### Table of densities of states near the Fermi level for crystals that contain tin

The unnamed code was used to calculate the densities of states near the Fermi level of 13 crystals that contain tin with HSE06, and the results were entered in the table. The geometries used here came from an earlier relaxation with r2SCAN. The column of mean atomic masses was obtained from the formulas, not from the calculations.

| crystal | structure | mean atomic mass (u) | DOS within 0.2 eV of the Fermi level (states/eV per atom) |
|---|---|---|---|
| NiCuAgSn | P2_1/m | 87 | 0.29 |
| NiPd2Sn4 | Cm | 107 | 0.30 |
| Ni3Sn4 | C2/m | 93 | 0.31 |
| LuPd2Sn | Heusler | 127 | 0.34 |
| ScPd2Sn | Heusler | 94 | 0.36 |
| Ge2Sn3 | Cm | 100 | 0.37 |
| SiSn3 | I-42d | 96 | 0.41 |
| GeSn3 | I-42d | 107 | 0.42 |
| TiPd2Sn | Heusler | 95 | 0.43 |
| InSn3 | I-42d | 118 | 0.44 |
| Sn3Sb | I-42d | 119 | 0.48 |
| Ba2ScSnO6 | Fm-3m | 53 | 0.62 |
| Nb8Sn | I4/mmm | 96 | 0.87 |

Between the mean atomic mass and the density of states near the Fermi level, the table revealed no consistent tendency. The density of states near the Fermi level ranged from 0.29 states/eV per atom for NiCuAgSn to 0.87 states/eV per atom for Nb8Sn.